# Crystals of space group R3m, with calculated electronic permittivity, maximum zone-centre phonon frequency without LO shift and minimum optical phonon frequency

For 11 crystals of space group R3m we calculated the electronic permittivity, maximum zone-centre phonon frequency without LO shift and minimum optical phonon frequency with PBE, using VASP 6.6.1, and collected the results in the table below.

| crystal | electronic relative permittivity | max. phonon at Γ, no LO shift (cm⁻¹) | min. optical phonon at Γ (cm⁻¹) |
|---|---|---|---|
| HfSiC2 | 11.9 | 764.72 | 131.22 |
| SnPbO2 | 10.1 | 414.24 | 55.33 |
| NaScPBr | 6.5 | 308.10 | 68.80 |
| YAlN2 | 6.4 | 691.21 | 135.71 |
| CaSnO2 | 6.2 | 447.54 | 127.29 |
| CsScPBr | 6.2 | 286.33 | 54.88 |
| KScPBr | 6.0 | 294.62 | 69.55 |
| RbScPBr | 6.0 | 289.30 | 64.12 |
| ZrHfPb2O6 | 5.8 | 776.52 | -63.93 |
| Al2GaB2N5 | 5.0 | 1131.60 | 111.79 |
| AlInO3 | 4.0 | 631.11 | 176.80 |

The electronic permittivity and the maximum zone-centre phonon frequency without LO shift do not follow each other in any clear way here. HfSiC2 has the highest electronic permittivity in the table, at 11.9. The lowest electronic permittivity belongs to AlInO3, at 4.0. When a frequency in the phonon table is negative, read it as imaginary. This indicates that the crystal is not stable in the structure we computed. Calculations of this kind do not tell us whether all of these crystals can actually be made. Some of them exist only on paper.